Calculated ionisation energy and minimum direct gap of films that contain tellurium

Each row holds one of 18 films that contain tellurium. The columns give the ionisation energy and minimum direct gap, calculated with PBEsol in VASP. A prior relaxation with PBE provided the structures for these calculations.

| crystal | crystal structure | film | ionisation energy (eV) | minimum direct gap (eV) |
|---|---|---|---|---|
| CdTe(10-10) | wurtzite | 16.2 Å | 5.3 | 1.02 |
| CdPbTeS(11-20) | R3m | 8.5 Å | 5.3 | 1.77 |
| Al2TeC(11-20) | R3m | 9.2 Å | 4.5 | 0.60 |
| Sc2Te2Se(11-20) | P-6m2 | 4.4 Å | 5.0 | 0.39 |
| CaTiTeO2(11-20) | P3m1 | 5.5 Å | 4.4 | 0.85 |
| Li2Ga2TeSe3(11-20) | – | 8 Å, Te at the surface | 5.7 | 1.19 |
| Bi2TeO2(101) | I4/mmm | 11.5 Å | 4.0 | 0.67 |
| Cd2TeSe(11-20) | P3m1 | 4.5 Å | 5.8 | 2.15 |
| BaCd2TeC(11-20) | P3m1 | 4.4 Å | 3.5 | 0.80 |
| TlAgTe(010) | Pnma | 7.4 Å | 4.7 | 1.02 |
| Ge3TeSeS(010) | Cm | 4.0 Å | 5.1 | 1.12 |
| Zn4CdTe5(100) | I-4m2 | 4.4 Å | 5.4 | 2.07 |
| PtTeSe(11-20) | P3m1 | 3.9 Å | 4.7 | 1.05 |
| Cs2TeCl6(111) | Fm-3m | 12.5 Å | 6.2 | 2.89 |
| Sc2GeTe4(100) | I-4m2 | 8.9 Å | 4.8 | 0.68 |
| Li6TeO6(10-11) | R-3 | 10.0 Å | 5.0 | 2.72 |
| P2Te3(010) | Pnma | 5.8 Å | 4.8 | 0.46 |
| Cd3TeSeS(100) | Imm2 | 6.6 Å | 5.4 | 1.17 |

The minimum direct gap mostly rises with the ionisation energy. Crystals with a higher ionisation energy usually show a larger minimum direct gap. Sc2Te2Se(11-20) and CaTiTeO2(11-20) form an exception. The ionisation energy of Sc2Te2Se(11-20) is 5.0 eV, against 4.4 eV for CaTiTeO2(11-20). The minimum direct gap of Sc2Te2Se(11-20) is 0.39 eV, which is smaller than the 0.85 eV of CaTiTeO2(11-20).

Likewise, Cd3TeSeS(100) runs against the tendency when compared with Li6TeO6(10-11). Its ionisation energy of 5.4 eV is higher than the 5.0 eV of Li6TeO6(10-11). Its minimum direct gap of 1.17 eV is smaller than the 2.72 eV of Li6TeO6(10-11). CdTe(10-10) and Zn4CdTe5(100) agree closely in ionisation energy, with 5.3 eV and 5.4 eV. They differ clearly in minimum direct gap, with 1.02 eV and 2.07 eV. The 3 crystals that contain oxygen have a mean ionisation energy of 4.5 eV. The other crystals have a mean of 5.1 eV. The largest value of the ionisation energy is 6.2 eV, for Cs2TeCl6(111). The smallest is 3.5 eV, for BaCd2TeC(11-20).